**Lattice parameter a, longitudinal speed of sound and Poisson's ratio for a set of crystals of space group P6_3mc**

Each row of the table is one of 9 crystals of space group P6_3mc, and the columns give its lattice parameter a, longitudinal speed of sound and Poisson's ratio. The numbers were calculated in SevenNet 0.13.0 with SevenNet-l3i5+D3(BJ).

| crystal | a (Å) | longitudinal speed of sound (km/s) | Poisson's ratio |
|---|---|---|---|
| Ga2InP3 | 3.945 | 5.1 | 0.29 |
| HgS | 4.190 | 3.1 | 0.40 |
| HgCdSe2 | 4.351 | 3.1 | 0.39 |
| CdS | 4.148 | 4.0 | 0.40 |
| Ga2InN3 | 3.309 | 6.3 | 0.30 |
| TiSiC2 | 3.182 | 8.2 | 0.35 |
| SiC | 3.072 | 10.9 | 0.26 |
| MgS | 3.987 | 6.4 | 0.36 |
| ZnHgSe2 | 4.164 | 3.3 | 0.37 |

Across the table, a larger lattice parameter a tends to go with a higher Poisson's ratio. Ga2InP3 and TiSiC2 go against this tendency. Ga2InP3 has the larger lattice parameter a of the two (3.945 Å against 3.182 Å), yet its Poisson's ratio (0.29) is lower than that of TiSiC2 (0.35). Ga2InP3 (3.945 Å) and MgS (3.987 Å) are close in lattice parameter a, but their Poisson's ratios differ clearly, at 0.29 and 0.36.